For 10 crystals of space group Pmn2_1, bulk modulus, volume per atom and shear modulus were calculated with MACE-MPA-0 using MACE. The results are given below. Mean atomic masses are obtained from the formulas, not from the calculations.

\begin{tabular}{lrrrr}
\hline
crystal & mean atomic mass (u) & bulk modulus (GPa) & volume per atom (Å³) & shear modulus (GPa) \\
\hline
Pb2SeS & 131 & 39.01 & 28.92 & 19.12 \\
VWO5 & 45 & 132.33 & 13.52 & 54.27 \\
PdPtSi2 & 89 & 165.45 & 14.95 & 64.80 \\
NiRuSi2 & 54 & 190.42 & 13.06 & 98.24 \\
HfWO5 & 63 & 172.82 & 14.73 & 66.91 \\
TaNbAsP & 95 & 204.22 & 16.49 & 113.10 \\
ZrRuN & 69 & 169.14 & 13.31 & 47.52 \\
ZnBeO2 & 27 & 156.24 & 9.39 & 74.61 \\
Sc2HfPbO6 & 57 & 150.53 & 12.75 & 65.77 \\
CaMgO2 & 24 & 82.68 & 14.01 & 32.70 \\
\hline
\end{tabular}

The highest bulk modulus in the table belongs to TaNbAsP (204.22 GPa), the lowest to Pb2SeS (39.01 GPa). On the whole, bulk modulus follows shear modulus. Entries with a higher shear modulus mostly show a higher bulk modulus. Compare Sc2HfPbO6 (shear modulus 65.77 GPa, bulk modulus 150.53 GPa) with ZrRuN (shear modulus 47.52 GPa, bulk modulus 169.14 GPa). Here the crystal with the higher shear modulus has the lower bulk modulus.